The following table gives band gap, mean nearest-neighbour distance and surface energy for 11 films with (010) faces that contain phosphorus. Each value is a calculated one. The method is PBEsol, and the program is the unnamed code.

| crystal | crystal structure | film | band gap (eV) | mean nearest-neighbour distance (Å) | surface energy (J/m²) |
|---|---|---|---|---|---|
| In5Sb2AsP2(010) | Cm | 8.7 Å | 0.96 | 2.597 | 0.508 |
| In3AsP2(010) | Imm2 | 12.6 Å | 0.80 | 2.546 | 0.685 |
| Nb2As3P(010) | Cm | 6.7 Å | 0.00 | 2.507 | 1.817 |
| ZnSnAsP(010) | Cc | 8.1 Å | 0.53 | 2.405 | 0.703 |
| AlGaIn2P4(010) | Cm | 6.0 Å | 0.50 | 2.392 | 0.840 |
| Al5As2P3(010) | Imm2 | 9.8 Å | 0.88 | 2.372 | 0.835 |
| WP2(010) | C2/m | 6.3 Å | 0.00 | 2.370 | 2.078 |
| Ga5InP6(010) | Cm | 5.8 Å | 0.31 | 2.354 | 0.893 |
| Ga5AsP4(010) | Cm | 3.9 Å | 1.71 | 2.298 | 0.669 |
| ZnP2(010) | Pna2_1 | 10.2 Å | 0.00 | 2.225 | 1.198 |
| MnCoP(010) | Pnma | 5.1 Å | 0.00 | 2.210 | 2.530 |

The band gap tends to fall as the surface energy rises. When the surface energy is higher, the band gap is mostly smaller. Al5As2P3(010) and In3AsP2(010) go against this trend. Al5As2P3(010) has the higher surface energy of the two, 0.835 J/m² against 0.685 J/m². Yet its band gap is larger: 0.88 eV against 0.80 eV. The lowest surface energy belongs to In5Sb2AsP2(010) (0.508 J/m²). The highest belongs to MnCoP(010) (2.530 J/m²). A mean surface energy of 0.732 J/m² holds for the 4 crystals that contain indium. The other crystals have a mean surface energy of 1.404 J/m².